## Results for films that contain caesium: minimum direct gap and mean nearest-neighbour distance

The table below lists the minimum direct gap and mean nearest-neighbour distance of 10 films that contain caesium, which I calculated with PBEsol in Quantum ESPRESSO.

| crystal | crystal structure | film | minimum direct gap (eV) | mean nearest-neighbour distance (Å) |
|---|---|---|---|---|
| CsCl(110) | rock salt | 12.2 Å | 4.27 | 3.36 |
| CsKS(110) | half-Heusler | 13.7 Å | 1.87 | 3.24 |
| CsSrBr3(100) | Pnma | 12.6 Å | 4.11 | 3.07 |
| Cs2InAgF6(110) | Fm-3m | 12.7 Å | 2.10 | 2.30 |
| CsTlP2S6(100) | Imm2 | 14.2 Å | 1.70 | 2.29 |
| CsCuO(100) | Cmcm | 8.9 Å | 0.74 | 2.21 |
| CsRbSnF6(11-20) | P3m1 | 12.4 Å | 5.05 | 2.18 |
| CsReN2F2(001) | C2/c | 12.2 Å | 1.63 | 1.99 |
| CsReO4(001) | I4_1/amd | 7.3 Å | 4.43 | 1.95 |
| CsSO2F(010) | Pnma | 12.6 Å | 4.24 | 1.85 |

Plotting the minimum direct gap against the mean nearest-neighbour distance for these crystals gave no clear pattern.